# Calculated values of effective electron mass, static permittivity and minimum optical phonon frequency, crystals of space group I-4

The table lists the effective electron mass, static permittivity and minimum optical phonon frequency of 11 crystals of space group I-4, calculated with PBEsol in Quantum ESPRESSO 7.5.

```
crystal    electron mass (mₑ)  static relative permittivity  min. optical phonon at Γ (cm⁻¹)
LiGeBO4                  0.59                           6.6                           230.92
BAsO4                    0.69                           5.8                           205.65
ScAl2InN4                0.31                          10.9                           185.34
Si4PbC5                  0.34                          12.6                           184.35
Zn2GaPN4                 0.30                          10.3                           169.34
SiGe5N8                  0.26                          11.6                           153.32
AlAsO4                   0.58                           4.4                           136.86
SnSiO4                   0.61                           5.0                           121.42
ZnGa2Se4                 0.13                          11.1                            77.87
HfSnS4                   0.62                           9.3                            62.39
Ga2HgS4                  0.18                          11.7                            58.60
```

Ranked by static permittivity, the crystals largely fall in the reverse order in effective electron mass, but the match is not exact. Si4PbC5 is an exception to this: its static permittivity is higher than that of ZnGa2Se4 (12.6 against 11.1), yet its effective electron mass is larger (0.34 mₑ against 0.13 mₑ). At 0.69 mₑ, the effective electron mass of BAsO4 is the largest in the set. The effective electron mass of ZnGa2Se4, 0.13 mₑ, is the smallest. Splitting the table, the 4 crystals that contain oxygen give a mean effective electron mass of 0.62 mₑ and the others a mean of 0.31 mₑ.